Table of band gaps for crystals of space group R32

We calculated the band gaps of 13 crystals of space group R32 with AM05, using Quantum ESPRESSO 7.5. The results are listed below. The crystal structures were relaxed with PBEsol before these calculations. Unlike the other columns, the mean atomic mass is fixed by the formula alone.

```
crystal     band gap (eV)  mean atomic mass (u)
BaHfAl2O6             3.2                    47
BaZrAl2O6             3.1                    38
YAl2GaO6              2.7                    31
YAl2InO6              2.3                    35
LiBe2BO3F2            6.4                    14
BaTiAl2O6             1.6                    34
Ag5As                 0.0                   102
KBe2BO3F2             6.4                    17
CsBe2BO3F2            6.3                    28
LaYAl2O6              4.5                    38
MnZnO3                1.1                    34
BaAl2SnO6             0.3                    41
RbBe2BO3F2            6.3                    22
```

Compared pair by pair, the crystal whose mean atomic mass is higher usually has the smaller band gap. BaHfAl2O6 and MnZnO3 run counter to this tendency. The mean atomic mass of BaHfAl2O6 (47 u) exceeds that of MnZnO3 (34 u), whereas the band gap of BaHfAl2O6 (3.2 eV) is larger than that of MnZnO3 (1.1 eV). In the series BaTiAl2O6 1.6 eV, BaZrAl2O6 3.1 eV, BaHfAl2O6 3.2 eV, one element moves down its group and the band gap rises at each step.